Data for sheets that contain germanium: ionisation energy, electron affinity and minimum direct gap

The table lists the ionisation energy, electron affinity and minimum direct gap of 16 sheets that contain germanium, calculated with HSE06 in VASP. The geometries were taken from a prior relaxation with PBE.

```
crystal	ionisation energy (eV)	electron affinity (eV)	minimum direct gap (eV)
BaGeO2	3.55	0.941	2.8
SrGeO2	3.90	0.972	3.2
GePbO2	5.16	1.913	3.7
Ge2SeS	4.99	3.081	2.0
Zn3GeTeSe2S	5.51	3.425	2.1
GeSnI4	6.31	3.792	3.0
GeSe2	5.64	4.100	1.8
Sc2GeTe4	5.69	4.158	1.8
GeBrN	7.26	4.641	2.6
GeBiSbS4	6.28	4.747	1.7
Sc2Ge2S5	6.33	4.828	1.5
GeO2	9.84	4.969	5.0
GeSn2S6	7.27	5.177	2.4
GeSn2Se6	6.43	5.306	1.5
GeSnS4	7.16	5.367	2.0
GeSnSe2S2	6.47	5.465	1.1
```

A larger electron affinity mostly goes with a higher ionisation energy in these crystals. A deviation: GeSnSe2S2 has electron affinity 5.465 eV and ionisation energy 6.47 eV, while GeO2 has electron affinity 4.969 eV and ionisation energy 9.84 eV. Although the electron affinity of GeSnSe2S2 is larger, its ionisation energy is lower.

The electron affinity ranges from 0.941 eV for BaGeO2 to 5.465 eV for GeSnSe2S2. Within the table, the 4 crystals that contain oxygen show a mean electron affinity of 2.199 eV, compared with 4.507 eV for those that do not.